### Calculated values: effective hole mass and minimum direct gap of crystals that contain antimony

We calculated the effective hole mass and minimum direct gap of 8 crystals that contain antimony with PBEsol in VASP 6.6.1. The table collects the results. Calculations of this kind do not establish that each of these crystals can be prepared, and some are purely hypothetical.

| crystal | structure | hole mass (mₑ) | minimum direct gap (eV) |
|---|---|---|---|
| In5SbP4 | I-4 | 0.1 | 0.32 |
| YPtSb | half-Heusler | 0.1 | 0.35 |
| Al4Sb3As | P-4m2 | 0.2 | 0.83 |
| Al6SbAsP4 | Pm | 0.3 | 0.54 |
| Mg3SbH3 | Pm-3m | 0.6 | 1.54 |
| TiCdSb2S6 | R3 | 0.6 | 0.89 |
| Zr2Pb4Sb2O13 | Imm2 | 0.9 | 2.07 |
| TaNb2SbO10 | P4mm | 1.5 | 1.05 |

Crystals with a larger effective hole mass tend to have a larger minimum direct gap. Against this tendency, Al6SbAsP4 has a larger effective hole mass than Al4Sb3As (0.3 mₑ and 0.2 mₑ) and still a smaller minimum direct gap (0.54 eV and 0.83 eV).